The table lists 8 films with (100) faces. For each, it gives the surface energy, density of states near the Fermi level and work function. The values were calculated with PBE in VASP.

| crystal | crystal structure | film | surface energy (J/m²) | DOS within 0.2 eV of the Fermi level (states/eV per atom) | work function (eV) |
|---|---|---|---|---|---|
| SrSi(100) | Cmcm | 4.8 Å | 0.823 | 1.28 | 2.77 |
| ZrHfCN(100) | Pmn2_1 | 8.1 Å | 2.698 | 0.46 | 3.55 |
| TaV(100) | Cmmm | 9.7 Å | 2.358 | 1.08 | 3.73 |
| ZrTi2O(100) | Cmmm | 7.0 Å | 1.781 | 1.26 | 3.82 |
| Al3Ga(100) | P2_1/m | 6.6 Å | 0.612 | 0.41 | 4.21 |
| TaGa3(100) | I4/mmm | 5.8 Å | 1.472 | 0.67 | 4.43 |
| IrRu2(100) | Immm | 6.8 Å | 2.922 | 1.42 | 4.43 |
| WMoSi4(100) | P4/nmm | 8.1 Å | 2.633 | 0.57 | 4.89 |

The highest surface energy belonged to IrRu2(100). It came to 2.922 J/m². The lowest belonged to Al3Ga(100), at 0.612 J/m². Surface energy and density of states near the Fermi level showed no clear relation in this table.